The table below lists the lattice parameter a, Debye temperature, Poisson's ratio and elastic constant C11 of 21 crystals with the cubic Laves structure, all calculated with PET-OMAD-S in UPET.

```json
[
  {"crystal": "CsBi2", "a (Å)": 9.62, "elastic Debye temperature (K)": 129, "Poisson's ratio": 0.2995, "C11 (GPa)": 50},
  {"crystal": "RbBi2", "a (Å)": 9.52, "elastic Debye temperature (K)": 128, "Poisson's ratio": 0.3208, "C11 (GPa)": 46},
  {"crystal": "RbSb2", "a (Å)": 9.13, "elastic Debye temperature (K)": 183, "Poisson's ratio": 0.2881, "C11 (GPa)": 57},
  {"crystal": "KSb2", "a (Å)": 9.04, "elastic Debye temperature (K)": 196, "Poisson's ratio": 0.2915, "C11 (GPa)": 54},
  {"crystal": "NaSb2", "a (Å)": 8.88, "elastic Debye temperature (K)": 165, "Poisson's ratio": 0.3636, "C11 (GPa)": 48},
  {"crystal": "BaPt2", "a (Å)": 7.91, "elastic Debye temperature (K)": 215, "Poisson's ratio": 0.3280, "C11 (GPa)": 162},
  {"crystal": "NaAg2", "a (Å)": 7.85, "elastic Debye temperature (K)": 232, "Poisson's ratio": 0.3135, "C11 (GPa)": 78},
  {"crystal": "SrPd2", "a (Å)": 7.78, "elastic Debye temperature (K)": 252, "Poisson's ratio": 0.3278, "C11 (GPa)": 125},
  {"crystal": "LaIr2", "a (Å)": 7.66, "elastic Debye temperature (K)": 238, "Poisson's ratio": 0.3567, "C11 (GPa)": 229},
  {"crystal": "MgAl2", "a (Å)": 7.64, "elastic Debye temperature (K)": 328, "Poisson's ratio": 0.3874, "C11 (GPa)": 79},
  {"crystal": "NaZn2", "a (Å)": 7.54, "elastic Debye temperature (K)": 275, "Poisson's ratio": 0.2630, "C11 (GPa)": 66},
  {"crystal": "ScAl2", "a (Å)": 7.53, "elastic Debye temperature (K)": 557, "Poisson's ratio": 0.1994, "C11 (GPa)": 168},
  {"crystal": "YRh2", "a (Å)": 7.44, "elastic Debye temperature (K)": 346, "Poisson's ratio": 0.3151, "C11 (GPa)": 232},
  {"crystal": "NbW2", "a (Å)": 7.43, "elastic Debye temperature (K)": 315, "Poisson's ratio": 0.3406, "C11 (GPa)": 345},
  {"crystal": "MgPt2", "a (Å)": 7.40, "elastic Debye temperature (K)": 305, "Poisson's ratio": 0.3089, "C11 (GPa)": 238},
  {"crystal": "LuRh2", "a (Å)": 7.38, "elastic Debye temperature (K)": 298, "Poisson's ratio": 0.3283, "C11 (GPa)": 234},
  {"crystal": "MgZn2", "a (Å)": 7.25, "elastic Debye temperature (K)": 335, "Poisson's ratio": 0.2792, "C11 (GPa)": 101},
  {"crystal": "LaNi2", "a (Å)": 7.23, "elastic Debye temperature (K)": 237, "Poisson's ratio": 0.3830, "C11 (GPa)": 137},
  {"crystal": "HfNi2", "a (Å)": 6.84, "elastic Debye temperature (K)": 359, "Poisson's ratio": 0.2989, "C11 (GPa)": 259},
  {"crystal": "ScNi2", "a (Å)": 6.81, "elastic Debye temperature (K)": 451, "Poisson's ratio": 0.2929, "C11 (GPa)": 216},
  {"crystal": "Cu2Pt", "a (Å)": 6.68, "elastic Debye temperature (K)": 303, "Poisson's ratio": 0.3584, "C11 (GPa)": 263}
]
```

The Poisson's ratio runs from 0.1994 for ScAl2 up to 0.3874 for MgAl2. Poisson's ratio and Debye temperature show no clear connection in this set of crystals. Down one group: NaSb2 0.3636, KSb2 0.2915, RbSb2 0.2881. The Poisson's ratio decreases at each step.